Listed below are 11 films with (11-20) faces together with their surface energy and mean nearest-neighbour distance. The values come from PET-OMAD-S calculations performed in UPET 0.3.1.

```
crystal	crystal structure	film	surface energy (J/m²)	mean nearest-neighbour distance (Å)
ZnCdSe2(11-20)	R3m	8.3 Å	0.317	2.452
BaSn5(11-20)	P6/mmm	8.0 Å	0.458	3.120
In2AsP(11-20)	R3m	6.3 Å	0.625	2.567
PdSb(11-20)	NiAs type	8.1 Å	0.860	2.651
ZnGeO3(11-20)	R3c	10.1 Å	1.194	1.851
Ga3AlN4(11-20)	P3m1	8.0 Å	1.949	1.878
LaY4N5(11-20)	R-3m	5.3 Å	2.299	2.339
TaNbC2(11-20)	P-6m2	7.4 Å	2.304	2.057
WP(11-20)	WC type	8.0 Å	2.509	2.416
TiTaAl2Ru4(11-20)	R-3m	10.7 Å	2.746	2.576
RuRe(11-20)	R-3m	6.8 Å	3.284	2.566
```

The largest mean nearest-neighbour distance in the table belongs to BaSn5(11-20) (3.120 Å), and the smallest to ZnGeO3(11-20) (1.851 Å). No clear relation between the surface energy and the mean nearest-neighbour distance is apparent in this table.